Crystals of the NiAs type: mean nearest-neighbour distance, lattice parameter c and formation energy

The table below lists the mean nearest-neighbour distance, lattice parameter c and formation energy of 10 crystals of the NiAs type, calculated with PET-OMat-S in UPET.

| crystal | mean nearest-neighbour distance (Å) | c (Å) | formation energy (eV/atom) |
|---|---|---|---|
| PtSi | 2.53 | 5.329 | -0.5861 |
| CoP | 2.29 | 4.863 | -0.5057 |
| SnP | 2.82 | 6.837 | 0.0764 |
| CrAs | 2.55 | 5.677 | -0.1622 |
| AlN | 2.05 | 4.890 | -1.1327 |
| RhTe | 2.74 | 5.727 | -0.3044 |
| AuSi | 2.65 | 5.676 | 0.1486 |
| NaSb | 2.99 | 5.627 | 0.1501 |
| TiTe | 2.79 | 7.118 | -0.6027 |
| BeTe | 2.70 | 6.059 | 0.1381 |

There is a general tendency for the mean nearest-neighbour distance to be larger in crystals whose lattice parameter c is larger, with some departures. An exception is BeTe: its lattice parameter c (6.059 Å) is larger than that of NaSb (5.627 Å), yet its mean nearest-neighbour distance (2.70 Å) is smaller than that of NaSb (2.99 Å). The largest lattice parameter c in the table belongs to TiTe (7.118 Å), and the smallest to CoP (4.863 Å).